### Work function and maximum atomic spin moment for films with (11-20) faces

Calculated values (LDA, CP2K) of the work function and maximum atomic spin moment are tabulated for 7 films with (11-20) faces. Relaxation of the structures had been done with PBEsol in advance.

| crystal | crystal structure | film | work function (eV) | max. spin moment of an atom (μB) |
|---|---|---|---|---|
| MnSiSb2(11-20) | P3m1 | 6.0 Å | 5.0 | 4.214 |
| CrSb(11-20) | NiAs type | 7.9 Å | 4.6 | 3.698 |
| MnCdSeS(11-20) | R3m | 7.6 Å | 4.6 | 4.620 |
| Cr2SbTe(11-20) | P-6m2 | 6.0 Å | 4.5 | 3.840 |
| CrTe(11-20) | NiAs type | 4.0 Å | 4.3 | 3.813 |
| VTl2CS(11-20) | P-6m2 | 6.9 Å | 3.8 | 1.208 |
| KTiSe2(11-20) | R3m | 5.6 Å | 3.4 | 0.000 |

Crystals with a larger work function mostly have a larger maximum atomic spin moment as well. CrSb(11-20) and Cr2SbTe(11-20) run against this. CrSb(11-20) has the larger work function (4.6 eV against 4.5 eV), but its maximum atomic spin moment, 3.698 μB, is smaller than the 3.840 μB of Cr2SbTe(11-20).

Averaged over the 3 crystals that contain antimony, the maximum atomic spin moment is 3.917 μB. Over the remaining crystals it is 2.410 μB. Maximum atomic spin moment: maximum for MnCdSeS(11-20) (4.620 μB), minimum for KTiSe2(11-20) (0.000 μB).